Calculations with PBE+D3 in SIESTA provided the band gaps of the 10 crystals of three elements listed here. The geometries were taken from an earlier relaxation with r2SCAN. Unlike the other columns, the mean atomic mass requires no calculation beyond the formula. Compared with measurement, PBE+D3 usually gives band gaps that are too small.

```
crystal   structure  mean atomic mass (u)  band gap (eV)
ZnHgSe2        P3m1                105.98           0.00
MgHg2Te3      I-4m2                134.71           0.38
AlIn3N4          Pm                 53.43           0.50
CaCd2P2       P-3m1                 65.37           0.98
SrSi6N8        Imm2                 24.55           3.20
K6Si2O7      P2_1/c                 26.85           3.74
Al4GeO8        C2/m                 23.73           3.93
SiGeO4         P321                 27.45           3.98
CaCO3          Pnma                 20.02           4.71
Si3GeO8          P3                 23.74           5.17
```

Among these crystals, the band gap is largest for Si3GeO8, at 5.17 eV, and smallest for ZnHgSe2, at 0.00 eV. The band gap and the mean atomic mass tend to run in opposite directions: a larger band gap usually comes with a lower mean atomic mass. SiGeO4 and SrSi6N8 run against this tendency. The band gap is 3.98 eV for SiGeO4 and 3.20 eV for SrSi6N8, but the mean atomic mass of SiGeO4, 27.45 u, is higher than that of SrSi6N8, 24.55 u. The mean band gap is 4.31 eV for the 5 crystals that contain oxygen and 1.01 eV for all others.